# Calculated volume per atom and density of crystals of two elements

The table lists volume per atom and density for 11 crystals of two elements. All values were calculated with vdW-DF2 in VASP.

| crystal | volume per atom (Å³) | density (g/cm³) |
|---|---|---|
| CO2 (Pa-3) | 14.425 | 1.69 |
| Mg2Si (antifluorite) | 21.835 | 1.94 |
| Be2Si (antifluorite) | 12.524 | 2.04 |
| Al2O3 (Cmc2_1) | 13.798 | 2.45 |
| Se2C (Pa-3) | 33.160 | 2.84 |
| Al2O3 (C2/m) | 9.932 | 3.41 |
| MgO (rock salt) | 9.773 | 3.42 |
| Al2O3 (R-3c) | 9.018 | 3.75 |
| HgCl2 (Pnma) | 29.758 | 5.05 |
| Zr3O (R-3c) | 19.074 | 6.30 |
| MoB (I4_1/amd) | 10.899 | 8.13 |

The density is highest for MoB (8.13 g/cm³) and lowest for CO2 (1.69 g/cm³). The volume per atom and the density show no clear relation here. To get the density, divide the mean atomic mass in u by the volume per atom in Å³. Then multiply by 1.6605. The result is in g/cm³.